The table covers 11 crystals that contain beryllium. Its columns give the mean nearest-neighbour distance and elastic constant C11, computed with SevenNet-0 in SevenNet.

| crystal | mean nearest-neighbour distance (Å) | C11 (GPa) |
|---|---|---|
| BeAgPt2 (Heusler) | 2.679 | 178.6 |
| CaTiBePb2 (P4/nmm) | 2.761 | 63.8 |
| BeS (wurtzite) | 2.110 | 173.1 |
| BeTe (wurtzite) | 2.456 | 78.5 |
| BeCu3S4 (P-43m) | 2.176 | 114.3 |
| BeNiO2 (P3m1) | 1.719 | 167.1 |
| BeNiPt2 (P4/mmm) | 2.563 | 332.5 |
| ZnBeS2 (I-42d) | 2.184 | 112.2 |
| Be4CdCu (F-43m) | 2.346 | 187.1 |
| Y2BeP2S (P-6m2) | 2.395 | 68.2 |
| CrBe12 (I4/mmm) | 2.143 | 281.5 |

The mean nearest-neighbour distance says little about the elastic constant C11 here. The two do not follow each other in any clear way.